# Computed minimum direct gaps for crystals that contain magnesium

Listed below are 12 crystals that contain magnesium together with their minimum direct gaps, as calculated with TASK using VASP 6.6.1. The crystal structures used in these calculations had previously been relaxed with r2SCAN. Unlike the other columns, the mean atomic mass is obtained from the formula rather than from the calculations.

| crystal | structure | mean atomic mass (u) | minimum direct gap (eV) |
|---|---|---|---|
| MgGaInO4 | Imma | 39.0 | 4.161 |
| MgZrTiO5 | Cmc2_1 | 30.4 | 4.284 |
| Mg2C | antifluorite | 20.2 | 2.561 |
| MgO | CsCl type | 20.2 | 6.208 |
| MgZn2Se2S | P3m1 | 57.5 | 1.804 |
| Mg4Bi2O | I4/mmm | 75.9 | 2.079 |
| MgSiAs2 | I-42d | 50.6 | 2.134 |
| BaMg2P2 | I4/mmm | 49.6 | 2.265 |
| Mg2Ge | antifluorite | 40.4 | 2.744 |
| MgSe | wurtzite | 51.6 | 5.063 |
| MgGeP2 | I-42d | 39.7 | 2.345 |
| MgCdPb2P4 | I-4 | 84.4 | 0.731 |

Crystals with a larger minimum direct gap tend to have a lower mean atomic mass. MgSe and Mg2C run against this tendency. MgSe has the larger minimum direct gap of the two (5.063 eV and 2.561 eV), while its mean atomic mass is higher (51.6 u and 20.2 u). Splitting the table by whether the crystals contain oxygen gives a mean minimum direct gap of 4.183 eV for those 4 and 2.456 eV for the rest. Of all entries, MgO shows the largest minimum direct gap and MgCdPb2P4 the smallest, with values of 6.208 eV and 0.731 eV. Whether each of these crystals can actually be made is not established by such calculations. Some are known only on paper.